# Crystals of three elements compared by mean nearest-neighbour distance and density

Using GPAW at the PBEsol level, the mean nearest-neighbour distance and density were obtained for 11 crystals of three elements. They are listed below.

```
crystal   structure  mean nearest-neighbour distance (Å)  density (g/cm³)
MnAlPb       P4/nmm                                 2.65             8.84
Ir2RuSi6     I4/mmm                                 2.45             7.96
SnPbAs2         R3m                                 2.72             6.71
TiTaSi4        F222                                 2.54             6.69
Al3GaBi4      P-43m                                 2.75             6.41
In2TeC          R3m                                 2.36             6.34
Ge2SnSe3       P3m1                                 2.75             5.99
Zn2TeSe          Pm                                 2.49             5.62
In4Sb3P       P-4m2                                 2.73             5.56
In3As2P        C222                                 2.58             5.36
MgZn3O4          Cm                                 1.97             4.99
```

The mean nearest-neighbour distance and the density appear unrelated for these crystals. The extremes of density are MnAlPb with 8.84 g/cm³ and MgZn3O4 with 4.99 g/cm³.